For 12 crystals that contain oxygen, the band gaps were calculated with rSCAN, using GPAW 26.7.0, and are given in the following table. The geometries on which these values rest were obtained by relaxation with PBEsol. Mean atomic masses are included for reference. They are fixed by the formula and are not calculated quantities.

```
crystal	structure	mean atomic mass (u)	band gap (eV)
TlCuO	Cmcm	94.64	0.50
HfO2	P4_2/nmc	70.16	5.22
WMoPb2O8	I-4	68.52	2.90
ZrTiO4	P2/c	33.85	3.26
TiO2	P4_2/mnm	26.62	2.23
Ca2ZrSnO6	Fm-3m	38.61	4.56
LuAlO3	P6_3/mmc	49.99	4.21
TiSiN2O	Cc	23.99	2.84
MnGa4FeO8	F-43m	36.98	0.00
ZrO2	fluorite	41.07	3.90
GeO2	P4_12_12	34.88	4.07
BaSrO2	P4/mmm	64.24	2.50
```

The largest band gap in the table belongs to HfO2, with 5.22 eV, and the smallest to MnGa4FeO8, with 0.00 eV. No systematic dependence of the mean atomic mass on the band gap can be discerned among the crystals listed.